## Results for crystals of four elements: density, volume per atom and refractive index at 589 nm

Using VASP 6.6.1 at the LAK level, I obtained the density, volume per atom and refractive index at 589 nm of 7 crystals of four elements, as listed below. I obtained the mean atomic mass from the formula of each crystal, not from the calculations. These results say nothing about whether each crystal can be made. A few exist only on paper.

```
crystal              mean atomic mass (u)  density (g/cm³)  volume per atom (Å³)  refractive index at 589 nm
Li8Al3GaRh4 (P-43m)                 38.61            4.713                13.605                       1.725
Li4AlGaRh2 (P-4m2)                  41.29            5.030                13.630                       1.724
Li8AlGa3Rh4 (P-43m)                 43.96            5.342                13.664                       1.709
CuCSN (P6_3mc)                      30.41            2.851                17.707                       2.349
CuSiAsS (R3m)                       49.65            4.152                19.857                       3.275
CuTeCN (P6_3mc)                     54.29            3.673                24.542                       2.466
Ga2TeSeS (Cc)                       75.62            4.362                28.788                       2.765
```

Crystals with a larger volume per atom mostly have a higher refractive index at 589 nm as well. Not every pair follows this. For Li8AlGa3Rh4 the volume per atom is 13.664 Å³ and for Li8Al3GaRh4 it is 13.605 Å³, so Li8AlGa3Rh4 has the larger volume per atom, yet the refractive index at 589 nm of Li8AlGa3Rh4, 1.709, is lower than that of Li8Al3GaRh4, 1.725. The mean refractive index at 589 nm is 1.719 among the 3 crystals that contain lithium and 2.714 among the others.